# Band gaps across crystals that contain sulfur

For 9 crystals that contain sulfur I calculated the band gaps with revPBE, using VASP. The results are in the table below. Before these calculations, the structures had been relaxed with PBEsol. Mean atomic masses are not from the calculations but from the formulas.

\begin{tabular}{lrrr}
\hline
crystal & structure & band gap (eV) & mean atomic mass (u) \\
\hline
Hg2SeS & Pmc2\_1 & 0.000 & 128.1 \\
CdHgTeS & R3m & 0.000 & 118.2 \\
Pt2Se3S & Cm & 0.000 & 109.9 \\
AgBiSeS & P2/m & 0.258 & 107.0 \\
CuInS2 & I-42d & 0.169 & 60.6 \\
Cu2SeS & P3m1 & 0.000 & 59.5 \\
YNbSN2 & P-6m2 & 0.228 & 48.4 \\
LiGaS2 & Pmn2\_1 & 1.625 & 35.2 \\
LiGaS2 & R3m & 0.805 & 35.2 \\
\hline
\end{tabular}

- Averaged over the 4 crystals that contain selenium, the band gap is 0.065 eV, against 0.565 eV for the rest.
- I see a general tendency for a larger band gap to go with a lower mean atomic mass.
- AgBiSeS does not fit the trend. Compared with Cu2SeS, its band gap is larger (0.258 eV against 0.000 eV), while its mean atomic mass is higher (107.0 u against 59.5 u).

I can't tell from these calculations whether all of the crystals can be made. Some of them have so far only been described on paper.